We ran PBEsol calculations in VASP on 9 crystals of space group Imm2, and what you see in the table are the resulting degree of spin polarisation near the Fermi level, density and net spin moment per atom.

```
crystal    degree of spin polarisation (%)  density (g/cm³)  net moment per atom (μB)
NbCrMoN3                              27.0             8.09                     0.446
FeNi2Pt2                              54.9            14.77                     0.967
Co2NiCu                               71.3             9.38                     0.959
NiPt                                  46.0            16.38                     0.473
SrRu2SnO6                             32.0             7.08                     0.200
V4Co4N                                 9.6             7.78                     0.124
CoCu3Pt3                              40.8            15.18                     0.301
SrRu2PbO6                             15.9             8.19                     0.307
ZrNbCrN3                               6.5             7.44                     0.341
```

Now compare degree of spin polarisation near the Fermi level with net spin moment per atom: crystals with a higher degree of spin polarisation near the Fermi level mostly have a larger net spin moment per atom too. Not every crystal fits, though. SrRu2SnO6 has a degree of spin polarisation near the Fermi level of 32.0 % against 6.5 % for ZrNbCrN3, but its net spin moment per atom, at 0.200 μB, is smaller than the 0.341 μB of ZrNbCrN3. Take the 3 crystals that contain nickel. Their mean net spin moment per atom is 0.800 μB. For the remaining crystals it's 0.286 μB. The net spin moment per atom spans from 0.124 μB for V4Co4N up to 0.967 μB for FeNi2Pt2.